Table of mean nearest-neighbour distance and surface energy for films with (10-10) faces

Each row gives one of 9 films with (10-10) faces. The columns hold the mean nearest-neighbour distance and surface energy, as calculated with PET-MAD-S 1.6 in UPET.

```
crystal          crystal structure    film  mean nearest-neighbour distance (Å)  surface energy (J/m²)
RbC8(10-10)                 P6/mmm   8.6 Å                                1.610                   2.68
Ti3CN2(10-10)                P-3m1   7.9 Å                                1.984                   3.45
VMoN2(10-10)                 P-3m1   7.2 Å                                2.025                   2.28
NbC(10-10)                P6_3/mmc   6.4 Å                                2.112                   2.34
Al3CoNi2(10-10)              P-3m1   7.0 Å                                2.371                   2.22
LiAgCl2(10-10)                R-3m   7.5 Å                                2.440                   0.35
InAs(10-10)               wurtzite  15.1 Å                                2.617                   0.50
MgTe(10-10)               wurtzite   8.0 Å                                2.721                   0.33
HgTe(10-10)               wurtzite   4.0 Å                                2.758                   0.14
```

Of all entries, HgTe(10-10) shows the largest mean nearest-neighbour distance (2.758 Å). The smallest mean nearest-neighbour distance belongs to RbC8(10-10) (1.610 Å). Crystals with a larger mean nearest-neighbour distance mostly have a lower surface energy. The tendency has exceptions. Compare Ti3CN2(10-10) with RbC8(10-10). The mean nearest-neighbour distance of Ti3CN2(10-10) is larger, at 1.984 Å versus 1.610 Å. Its surface energy, at 3.45 J/m² versus 2.68 J/m², is higher all the same.